We calculated the surface energy and mean nearest-neighbour distance of 7 films that contain hafnium with SevenNet-l3i5 as implemented in SevenNet 0.13.0, and the table that follows reports the values obtained.

| crystal | crystal structure | film | surface energy (J/m²) | mean nearest-neighbour distance (Å) |
|---|---|---|---|---|
| HfSiO4(100) | P4/nbm | 5.0 Å | 0.6 | 1.751 |
| HfO2(100) | P4_2/nmc | 3.6 Å | 0.9 | 1.997 |
| HfGeO4(001) | I4_1/a | 7.9 Å | 0.9 | 1.849 |
| Zr3HfNbN5(010) | Imm2 | 6.8 Å | 1.2 | 2.209 |
| Hf4CN(100) | Cmmm | 15.2 Å | 1.5 | 2.226 |
| HfC(001) | rock salt | 18.4 Å | 2.0 | 2.281 |
| ZrHfCN(11-20) | P3m1 | 4.8 Å | 2.6 | 2.175 |

The mean nearest-neighbour distance and the surface energy broadly rise together: crystals whose mean nearest-neighbour distance is larger usually also have a higher surface energy. An exception to the trend appears when Hf4CN(100) is compared with ZrHfCN(11-20). The mean nearest-neighbour distance of Hf4CN(100), 2.226 Å, is larger than that of ZrHfCN(11-20), 2.175 Å, and still its surface energy is lower, 1.5 J/m² against 2.6 J/m².